**Calculated lattice parameter a and density for crystals with the diamond structure**

For each of 8 crystals with the diamond structure, the lattice parameter a and density were calculated with PBE+D3(BJ), using VASP 6.6.1, and are entered in the table.

| crystal | a (Å) | density (g/cm³) |
|---|---|---|
| Cl | 6.36 | 1.8 |
| Si | 5.42 | 2.3 |
| Ga | 5.79 | 4.8 |
| Te | 7.07 | 4.8 |
| Ge | 5.70 | 5.2 |
| Sn | 6.57 | 5.6 |
| Mo | 5.60 | 7.2 |
| Pb | 6.96 | 8.1 |

Between the lattice parameter a and the density there is no clear connection in this set. Pb has the highest density, at 8.1 g/cm³. Cl has the lowest, at 1.8 g/cm³.